**Overview of crystals of three elements with calculated elastic constant C44, bulk modulus, elastic constant C11 and density**

Below are 12 crystals of three elements, each with its elastic constant C44, bulk modulus, elastic constant C11 and density as calculated with PBE in the unnamed code.

```
crystal      structure  C44 (GPa)  bulk modulus (GPa)  C11 (GPa)  density (g/cm³)
Cd3Sb2P4         P-43m       8.47                  50         70            4.801
Ga2HgTe4           I-4      21.17                  25         38            5.991
Al5GaAs6          P31m      32.01                  66        123            3.848
Al4CoAg           R-3m      35.66                  94        142            4.458
AlGa4P5          I-4m2      63.41                  78        154            3.665
BaBe3O4          P-62c      55.20                 133        266            4.306
ZrSO             P2_13      53.33                 131        199            4.882
Sc2GaN3           P3m1      64.82                 138        231            4.117
GaIn5P6           P31m      27.82                  62        110            4.515
Li3TlTe3         Pm-3m       6.03                  27         52            4.616
TiNiSi    half-Heusler     102.95                 157        265            5.154
Be3CoO4          I-42m     132.67                 186        285            3.835
```

- Of all entries, Be3CoO4 reaches the highest elastic constant C11 (285 GPa), while Ga2HgTe4 shows the lowest (38 GPa).
- Where the bulk modulus is higher, the elastic constant C11 is mostly higher too.
- Counter to this tendency, the elastic constant C11 of Al4CoAg (142 GPa) is lower than that of AlGa4P5 (154 GPa), even though the bulk modulus of Al4CoAg is higher (94 GPa vs 78 GPa).